The table lists defect formation energy and density of states near the Fermi level for 11 point defects in crystals that contain silicon. All values were calculated with r2SCAN in GPAW 26.7.0.

| crystal | crystal structure | defect | defect formation energy (eV) | DOS within 0.4 eV of the Fermi level (states/eV per atom) |
|---|---|---|---|---|
| MoSiC2 | P-4m2 | C vacancy, cell of 31 atoms | 0.3 | 0.58 |
| Ti2TaNbSi4 | Pmmm | Ti vacancy (next to 8 Si and 4 Ta), cell of 31 atoms | 2.2 | 0.45 |
| ZrPtSi2 | Pmc2_1 | Pt vacancy, cell of 31 atoms | 2.4 | 0.45 |
| HfTi2TaSi8 | Pm | Ti-on-Si antisite (site 6 of 8), cell of 24 atoms | 0.1 | 0.35 |
| SrAlSi | P-6m2 | Sr vacancy, cell of 23 atoms | 2.7 | 0.33 |
| WSiC2 | P3m1 | Si-on-C antisite (next to 4 Si), cell of 32 atoms | 3.5 | 0.29 |
| MoSi2C3 | P3m1 | C vacancy (site 5 of 6), cell of 47 atoms | 0.5 | 0.25 |
| Si2GeSnC2 | P3m1 | Si vacancy (4-fold site), cell of 23 atoms | 1.3 | 0.20 |
| Si3C | P3m1 | Si vacancy (site 8 of 9), cell of 35 atoms | 0.1 | 0.14 |
| Si3Ge3C2 | P3m1 | Si-on-Ge antisite (next to 1 Ge and 3 Si), cell of 32 atoms | −0.3 | 0.11 |
| Si11C | Pm | Si vacancy (site 8 of 11), cell of 23 atoms | 2.3 | 0.05 |

Density of states near the Fermi level does not tell us much about defect formation energy here. There is no clear pattern. The Si-on-C antisite in WSiC2 has the highest defect formation energy, at 3.5 eV. The Si-on-Ge antisite in Si3Ge3C2 has the lowest, at −0.3 eV. All defects here are neutral. The energies refer to exchanging atoms with the pure elements.